Films that contain phosphorus compared by electron affinity, band gap and ionisation energy

Below are HSE06 values of electron affinity, band gap and ionisation energy for 7 films that contain phosphorus, obtained with the unnamed code. Structures were relaxed beforehand with PBE.

\begin{tabular}{lrrrrr}
\hline
crystal & crystal structure & film & electron affinity (eV) & band gap (eV) & ionisation energy (eV) \\
\hline
BP(11-20) & R-3m & 8.1 Å & 4.797 & 1.1 & 5.874 \\
Al2Ga3AsP4(11-20) & R3m & 7.9 Å & 3.957 & 2.0 & 5.913 \\
In2AsP(11-20) & R3m & 8.6 Å & 3.840 & 1.6 & 5.458 \\
Ga5As4P(11-20) & R3m & 8.1 Å & 3.721 & 1.7 & 5.458 \\
GaIn4P5(11-20) & R3m & 8.3 Å & 3.710 & 2.0 & 5.701 \\
Al6As5P(10-10) & P31m & 18.1 Å & 3.648 & 2.2 & 5.833 \\
Al5P3N2(11-20) & R3m & 7.2 Å & 3.610 & 2.3 & 5.926 \\
\hline
\end{tabular}

Crystals with a larger electron affinity mostly have a smaller band gap. The trend does not hold for Al2Ga3AsP4(11-20) and Ga5As4P(11-20): with a larger electron affinity (3.957 eV against 3.721 eV), Al2Ga3AsP4(11-20) has a larger band gap (2.0 eV against 1.7 eV). Extremes of electron affinity: BP(11-20) at 4.797 eV and Al5P3N2(11-20) at 3.610 eV.